# Calculated outward shift of the neighbours, defect formation energy and maximum shift of a host atom of point defects in crystals that contain molybdenum

Below are 12 point defects in crystals that contain molybdenum with their outward shift of the neighbours, defect formation energy and maximum shift of a host atom. Every value comes from a PET-OMat-S+D3(BJ) calculation in UPET.

| crystal | crystal structure | defect | mean outward shift of neighbours (Å) | defect formation energy (eV) | max. shift of a host atom (Å) |
|---|---|---|---|---|---|
| W3MoSe7S | P3m1 | Se vacancy (site 2 of 7), cell of 35 atoms | -0.065 | 3.35 | 0.07 |
| WMo3Se8 | P-6m2 | Mo vacancy (site 2 of 2), cell of 35 atoms | -0.059 | 4.78 | 0.06 |
| Mo2Se3S | P3m1 | Mo vacancy (next to 6 Se), cell of 23 atoms | -0.056 | 4.86 | 0.07 |
| Mo4SeS7 | Pm | Mo vacancy (site 2 of 4), cell of 23 atoms | -0.042 | 5.92 | 0.18 |
| W2Mo2Se3S5 | P3m1 | S vacancy (site 4 of 5), cell of 35 atoms | -0.033 | 3.78 | 0.06 |
| WMoSe2S2 | P3m1 | S vacancy (site 4 of 4), cell of 35 atoms | -0.032 | 3.81 | 0.06 |
| WMo3S8 | Imm2 | Mo vacancy (site 2 of 2), cell of 23 atoms | -0.026 | 6.58 | 0.05 |
| Mo2TeSe3 | P-3m1 | Te vacancy, cell of 35 atoms | -0.026 | 2.53 | 0.04 |
| W2Mo2SeS7 | Pm | S vacancy (site 3 of 7), cell of 23 atoms | -0.016 | 3.50 | 0.07 |
| WMo3SeS7 | Cm | Se-on-S antisite (site 7 of 7), cell of 24 atoms | 0.023 | 0.54 | 0.03 |
| Li2Mo6P3Cl3 | Pm | Cl-on-Mo antisite (site 2 of 6), cell of 28 atoms | 0.059 | 1.21 | 0.46 |
| W2Mo2Se7S | P3m1 | S-on-W antisite (next to 3 S and 3 Se), cell of 36 atoms | 0.062 | 4.49 | 0.10 |

No clear connection between the maximum shift of a host atom and the defect formation energy appears among these crystals. The defects are neutral, and their energies refer to atoms exchanged with the pure elements.